Computed band gap, maximum zone-centre phonon frequency without LO shift, Young's modulus and bulk modulus for crystals that contain magnesium

Below are the band gap, maximum zone-centre phonon frequency without LO shift, Young's modulus and bulk modulus of 8 crystals that contain magnesium, obtained from PBEsol calculations in VASP 6.6.1.

```
crystal,structure,band gap (eV),"max. phonon at Γ, no LO shift (cm⁻¹)",Young's modulus (GPa),bulk modulus (GPa)
LiMgSb,P6_3mc,0.962,273.32,43,34
SrMg2ZnIn,I4mm,0.000,233.78,35,39
Mg3AsP,Pmm2,1.178,363.98,74,51
Ca2MgS3,P-3m1,2.328,342.45,105,67
MgZn3S4,P3m1,2.258,388.70,73,72
MgTi,CsCl type,0.000,300.32,90,76
CaMg2CdO4,Cm,1.779,548.20,78,101
CaMgAl4O8,F-43m,4.431,803.43,178,179
```

Of the crystals listed, 3 contain calcium. Their band gap averages 2.846 eV, that of the others 0.880 eV. Crystals with a larger band gap tend to have a higher maximum zone-centre phonon frequency without LO shift as well. One departure from this trend concerns Ca2MgS3 and CaMg2CdO4. Although the band gap of Ca2MgS3 is larger (2.328 eV versus 1.779 eV), its maximum zone-centre phonon frequency without LO shift is lower (342.45 cm⁻¹ versus 548.20 cm⁻¹).

Some of the crystals considered exist only on paper, and calculations of this kind cannot show whether all of them can be made.